Band gaps for crystals that contain mercury

For a first look at crystals that contain mercury, the table shows the band gaps of 6 of them, as calculated with TPSS in VASP 6.6.1. The crystal structures themselves come from an earlier relaxation with LDA, a separate method. The mean atomic mass in the table is not a result of the calculations. It follows directly from the chemical formula.

| crystal | band gap (eV) | mean atomic mass (u) |
|---|---|---|
| Mg2CdHg2S5 (I-4m2) | 1.17 | 72 |
| Tm4CdHgS8 (F-43m) | 0.00 | 89 |
| Mg3Cd4HgSe8 (Pm) | 1.12 | 85 |
| Hg2AsBr (R3m) | 0.00 | 139 |
| Hg2TeS (R3m) | 0.00 | 140 |
| Mg2CdHg2Te5 (I-4m2) | 0.83 | 120 |

On average, the band gap is 1.04 eV for the 3 crystals that contain magnesium and 0.00 eV for the remaining ones. The mean atomic mass and the band gap tend to move in opposite directions: where the mean atomic mass is higher, the band gap is mostly smaller. The trend is not followed by Mg2CdHg2Te5 and Tm4CdHgS8. The mean atomic mass of Mg2CdHg2Te5 is higher (120 u, against 89 u for Tm4CdHgS8), while the band gap of Mg2CdHg2Te5, at 0.83 eV, is larger than the 0.00 eV of Tm4CdHgS8.